# Table of outward shift of the neighbours and maximum shift of a host atom for point defects in crystals that contain carbon

Listed below are 8 point defects in crystals that contain carbon with their outward shift of the neighbours and maximum shift of a host atom, as calculated with PET-OMat-S in UPET.

```
crystal  crystal structure                                              defect  mean outward shift of neighbours (Å)  max. shift of a host atom (Å)
Zr3CN                  R-3                   C-on-N antisite, cell of 30 atoms                                   0.0                           0.02
Hf4CN3               Pm-3m  Hf vacancy (next to 2 C and 4 N), cell of 31 atoms                                   0.1                           0.07
SiC               wurtzite                        Si vacancy, cell of 35 atoms                                   0.2                           0.18
Nb2CN                 Imm2                   N-on-C antisite, cell of 32 atoms                                   0.0                           0.01
Si5SnC6               P3m1           C vacancy (site 2 of 6), cell of 47 atoms                                   0.1                           0.10
TiNbAlC              P-6m2                        Ti vacancy, cell of 31 atoms                                   0.1                           0.08
TaC              rock salt                        Ta vacancy, cell of 31 atoms                                   0.0                           0.05
Si2GeC              P6_3mc          Si vacancy (3-fold site), cell of 31 atoms                                   0.1                           1.91
```

The maximum shift of a host atom ranged from 0.01 Å for the N-on-C antisite in Nb2CN to 1.91 Å for the Si vacancy in Si2GeC. Crystals with a larger maximum shift of a host atom tended to have a larger outward shift of the neighbours as well. Compared with the Si vacancy in SiC, the Si vacancy in Si2GeC had a larger maximum shift of a host atom, 1.91 Å against 0.18 Å, but a smaller outward shift of the neighbours, 0.1 Å against 0.2 Å, contrary to the tendency.